## Longitudinal speed of sound, Poisson's ratio and elastic constant C33 for a set of crystals of space group P-3m1

In UPET, we ran PET-OMAD-S calculations on 16 crystals of space group P-3m1. The table holds the resulting longitudinal speed of sound, Poisson's ratio and elastic constant C33.

```
crystal,longitudinal speed of sound (km/s),Poisson's ratio,C33 (GPa)
Hf2TiC3,6.532,0.206,424.2
SrZn2N2,6.083,0.222,231.2
Zr2HfN3,6.779,0.262,381.2
MgPb2Se3,3.447,0.271,89.8
RbAu3Se2,1.610,0.284,10.0
Ga3Ni2,5.143,0.290,268.6
Sn3Te2S,3.560,0.296,60.4
La2SO2,5.080,0.307,149.8
Y3Mg2In,4.011,0.307,104.3
Lu2ScZn9,3.922,0.310,135.6
CsLi3S2,2.667,0.313,8.6
Ca3Bi2,3.059,0.317,31.0
Cd3TeSe2,3.617,0.325,86.5
CuPdSb2,3.934,0.361,156.3
InCu2Au,3.542,0.401,174.7
Ti4W5,4.203,0.412,263.3
```

- With 424.2 GPa, the elastic constant C33 of Hf2TiC3 is the highest in this table. The elastic constant C33 of CsLi3S2, 8.6 GPa, is the lowest.
- The elastic constant C33 and the longitudinal speed of sound tend to move together in this table, although not every pair of crystals follows the pattern.
- InCu2Au and Y3Mg2In go against this tendency. The elastic constant C33 is 174.7 GPa for InCu2Au and 104.3 GPa for Y3Mg2In, so it is higher for InCu2Au, but the longitudinal speed of sound of InCu2Au is lower: 3.542 km/s compared with 4.011 km/s.
- Likewise, MgPb2Se3 has a higher elastic constant C33 than Sn3Te2S (89.8 GPa and 60.4 GPa), although the longitudinal speed of sound of MgPb2Se3, 3.447 km/s, is lower than the 3.560 km/s found for Sn3Te2S.